**Computed volumes per atom for crystals of space group P4/mmm**

For 12 crystals of space group P4/mmm, the volumes per atom come from calculations with MACE-MPA-0 in MACE 0.3.16. The table collects them. The formula alone gives the mean atomic mass. No calculation was needed for it.

| crystal | volume per atom (Å³) | mean atomic mass (u) |
|---|---|---|
| LiGaO2 | 8.670 | 27.17 |
| ZrTi3N4 | 10.406 | 36.36 |
| TiMoN2 | 9.789 | 42.96 |
| Al3Ni9C | 11.078 | 47.78 |
| BaTiSO2 | 16.407 | 49.85 |
| Zr3NbN4 | 11.954 | 52.83 |
| LuAlN2 | 11.322 | 57.49 |
| TiSiPb2O6 | 11.572 | 58.63 |
| HfSnO4 | 11.030 | 60.20 |
| NbPbNO2 | 13.944 | 69.22 |
| CdHgO2 | 14.414 | 86.25 |
| Gd4BiSbO4 | 20.775 | 102.37 |

At the top of the range in volume per atom is Gd4BiSbO4, with 20.775 Å³. At the bottom is LiGaO2, with 8.670 Å³. Crystals with a larger volume per atom mostly have a higher mean atomic mass as well.

BaTiSO2 and HfSnO4 break the tendency. With 16.407 Å³, BaTiSO2 has a larger volume per atom than HfSnO4, which has 11.030 Å³. Yet the mean atomic mass of BaTiSO2, 49.85 u, is lower than that of HfSnO4, 60.20 u. The 7 crystals that contain oxygen have a mean volume per atom of 13.830 Å³. The others have a mean of 10.910 Å³.